## Values of defect formation energy, outward shift of the neighbours, maximum shift of a host atom and gap between filled and empty levels across point defects in crystals that contain fluorine

Calculations with LDA in VASP give the defect formation energy, outward shift of the neighbours, maximum shift of a host atom and gap between filled and empty levels of 6 point defects in crystals that contain fluorine, collected in the table.

| crystal | crystal structure | defect | defect formation energy (eV) | mean outward shift of neighbours (Å) | max. shift of a host atom (Å) | gap between filled and empty levels (eV) |
|---|---|---|---|---|---|---|
| Na2FeCoF6 | C2/m | Na vacancy, cell of 29 atoms | 2.5 | 0.11 | 0.21 | 0.0 |
| NiPtF6 | R-3 | Pt vacancy, cell of 31 atoms | 4.9 | 0.14 | 0.21 | 0.0 |
| Sr2CaF6 | P-3m1 | Ca vacancy, cell of 35 atoms | 14.6 | 0.19 | 0.22 | 0.0 |
| SrF2 | fluorite | F vacancy, cell of 23 atoms | 7.0 | 0.02 | 0.02 | 0.1 |
| CaClF | P4/nmm | Cl vacancy, +0.75% biaxial strain in the (001) plane, cell of 23 atoms | 4.9 | -0.02 | 0.05 | 0.3 |
| MgZnF4 | Cmmm | Mg-on-Zn antisite, cell of 24 atoms | -4.0 | -0.03 | 0.04 | 5.1 |

Crystals with a larger outward shift of the neighbours tend to have a smaller gap between filled and empty levels. All defects are neutral, and their energies refer to atoms exchanged with the pure elements.